**Calculated effective hole mass and elastic constant C33 of crystals of space group P-42_1m**

Calculations with PBEsol, run in VASP 6.6.1, supply the effective hole mass and elastic constant C33 of the 7 crystals of space group P-42_1m in the table. The calculations play no part in the mean atomic mass, which the formula already gives.

| crystal | hole mass (mₑ) | C33 (GPa) | mean atomic mass (u) |
|---|---|---|---|
| MgS3 | 0.7 | 10.2 | 30 |
| BaSe3 | 0.7 | 53.8 | 94 |
| BaS3 | 0.8 | 66.1 | 58 |
| HfSnO4 | 1.7 | 411.2 | 60 |
| ZrGeO4 | 1.9 | 454.6 | 38 |
| GeSnO4 | 1.4 | 465.5 | 43 |
| SnSiO4 | 1.5 | 549.5 | 35 |

The effective hole mass and the elastic constant C33 mostly rise together in this table. Compare HfSnO4 with GeSnO4: the effective hole mass of HfSnO4, 1.7 mₑ, exceeds that of GeSnO4, 1.4 mₑ, yet the elastic constant C33 of HfSnO4, 411.2 GPa, is lower than the 465.5 GPa of GeSnO4.

The comparison of ZrGeO4 with SnSiO4 gives a further counterexample. Here ZrGeO4 has the larger effective hole mass (1.9 mₑ against 1.5 mₑ), and its elastic constant C33 nonetheless is lower (454.6 GPa against 549.5 GPa). The 4 crystals that contain oxygen have a mean elastic constant C33 of 470.2 GPa, the others one of 43.4 GPa.